Calculated formation energies for crystals that contain silicon

We calculated formation energies for 14 crystals that contain silicon with PBEsol, using VASP. The table gives the results. The mean atomic mass is not a calculated result but follows from the formula.

```
crystal            formation energy (eV/atom)  mean atomic mass (u)
SiO2 (R32)                             −2.858                  20.0
NaSi5 (P-42_1m)                         0.110                  27.2
HfTiSi2O8 (I-4)                        −3.062                  34.2
CdCo2SiO6 (P-3m1)                      −1.186                  35.4
MgNi3Si (Pm-3m)                         0.063                  45.7
W2SiGeO8 (P3m1)                        −1.739                  49.7
TiTaVSi6 (P2)                          −0.611                  49.8
Lu2HfSiO7 (Cm)                         −3.405                  60.8
NbWSi4 (F222)                          −0.469                  64.8
ZnCu2SiSe4 (I-4)                       −0.389                  67.1
VCo2WSi2 (Pmc2_1)                      −0.572                  68.1
TiTaSi2 (Immm)                         −0.477                  71.2
ZrTaSi2 (Pm)                           −0.738                  82.1
TiPt3Si3Ge (Pm)                        −0.621                  98.7
```

The formation energy is highest for NaSi5, at 0.110 eV/atom, and lowest for Lu2HfSiO7, at −3.405 eV/atom. The mean atomic mass and the formation energy show no clear relation in this table. Separating the 5 crystals that contain oxygen gives a mean formation energy of −2.450 eV/atom for them and −0.412 eV/atom for the rest.